**Crystals of space group I-42d compared by maximum zone-centre phonon frequency without LO shift and minimum optical phonon frequency**

Calculated values of maximum zone-centre phonon frequency without LO shift and minimum optical phonon frequency for 11 crystals of space group I-42d are collected in the table. The calculations used PET-OMat-S in UPET. The column of mean atomic mass follows from the formula alone.

| crystal | mean atomic mass (u) | max. phonon at Γ, no LO shift (cm⁻¹) | min. optical phonon at Γ (cm⁻¹) |
|---|---|---|---|
| InCuTe2 | 108.4 | 162 | 46.5 |
| GaCuSe2 | 72.8 | 230 | 59.5 |
| CdGeAs2 | 83.7 | 246 | 39.4 |
| LiYS2 | 40.0 | 314 | 85.5 |
| LiInS2 | 46.5 | 357 | 88.3 |
| CuSiP2 | 38.4 | 447 | 95.3 |
| CuBSe2 | 58.1 | 566 | 70.4 |
| BeGeP2 | 35.9 | 600 | 135.9 |
| KCoO2 | 32.5 | 618 | -50.8 |
| Si2GeC | 35.2 | 683 | 148.1 |
| GeSnN2 | 54.8 | 736 | -177.8 |

Crystals with a higher mean atomic mass mostly have a lower maximum zone-centre phonon frequency without LO shift, though not without exceptions. Compare CuBSe2 with LiYS2: CuBSe2 has the higher mean atomic mass, 58.1 u against 40.0 u, and still its maximum zone-centre phonon frequency without LO shift (566 cm⁻¹) is higher than that of LiYS2 (314 cm⁻¹). A mean maximum zone-centre phonon frequency without LO shift of 566 cm⁻¹ belongs to the 4 crystals that contain germanium. For the remaining crystals it is 385 cm⁻¹.

Negative values in the table of phonon frequencies are to be read as imaginary frequencies, and they show that the structure is not stable in this form.